# Crystals of space group C2/m compared by volume per atom, density and band gap

This entry collects the volume per atom, density and band gap of 11 crystals of space group C2/m. All values come from PBE calculations run in VASP. Band gaps calculated with PBE are usually smaller than measured ones. Because PBE usually overestimates volumes slightly, the densities it gives are slightly too low.

\begin{tabular}{lrrr}
\hline
crystal & volume per atom (Å³) & density (g/cm³) & band gap (eV) \\
\hline
Ba4NbSbS8 & 28.3 & 4.28 & 0.000 \\
Mg4HfSiO8 & 11.0 & 4.67 & 3.296 \\
AlIn2Sb2P & 26.7 & 5.50 & 0.000 \\
ZrHfTi2S8 & 21.7 & 3.97 & 0.000 \\
Y2Sc9GaN12 & 12.0 & 4.74 & 0.208 \\
ZnCd5Se6 & 23.8 & 6.40 & 0.160 \\
MgZn2SnO4 & 12.3 & 5.71 & 1.132 \\
CsRbCa2Y2Te6 & 41.5 & 4.15 & 1.411 \\
Fe3Ni2 & 11.5 & 8.26 & 0.000 \\
NiIrSi4 & 14.5 & 6.95 & 0.000 \\
SnPbO3 & 15.1 & 8.24 & 1.335 \\
\hline
\end{tabular}

Averaged over the 3 crystals that contain oxygen, the band gap is 1.921 eV, against 0.222 eV for the rest. The volume per atom and the band gap show no clear relation in this table.